The table covers 8 point defects in crystals that contain nitrogen. Its columns give the gap between filled and empty levels and maximum atomic spin moment, computed with HSE06@PBE in GPAW. Structural relaxation was done first, with r2SCAN, not with the method used for the values here.

```json
[
  {"crystal": "BaC2S2N2", "crystal structure": "C2/c", "defect": "C vacancy, cell of 27 atoms", "gap between filled and empty levels (eV)": 2.599, "max. spin moment of an atom (μB)": 0.388},
  {"crystal": "Al3Ga5N8", "crystal structure": "P3m1", "defect": "Ga vacancy (site 5 of 5), cell of 47 atoms", "gap between filled and empty levels (eV)": 0.735, "max. spin moment of an atom (μB)": 0.274},
  {"crystal": "Sn3N4", "crystal structure": "P31c", "defect": "C-doped, cell of 28 atoms", "gap between filled and empty levels (eV)": 1.438, "max. spin moment of an atom (μB)": 0.254},
  {"crystal": "Al2GaN3", "crystal structure": "Cm", "defect": "Al vacancy (site 4 of 4), cell of 35 atoms", "gap between filled and empty levels (eV)": 0.650, "max. spin moment of an atom (μB)": 0.247},
  {"crystal": "AlN", "crystal structure": "wurtzite", "defect": "Al vacancy, cell of 47 atoms", "gap between filled and empty levels (eV)": 1.345, "max. spin moment of an atom (μB)": 0.223},
  {"crystal": "Si5GeN8", "crystal structure": "Pm", "defect": "N vacancy (site 2 of 8), cell of 27 atoms", "gap between filled and empty levels (eV)": 1.568, "max. spin moment of an atom (μB)": 0.214},
  {"crystal": "Al4GaInN6", "crystal structure": "Cm", "defect": "C-doped, cell of 48 atoms", "gap between filled and empty levels (eV)": 1.319, "max. spin moment of an atom (μB)": 0.176},
  {"crystal": "BN", "crystal structure": "–", "defect": "N vacancy, sheet, cell of 31 atoms", "gap between filled and empty levels (eV)": 1.199, "max. spin moment of an atom (μB)": 0.043}
]
```

The largest maximum atomic spin moment belongs to the C vacancy in BaC2S2N2, with 0.388 μB. The smallest maximum atomic spin moment belongs to the N vacancy in BN, with 0.043 μB. There is no clear link between maximum atomic spin moment and gap between filled and empty levels in this table.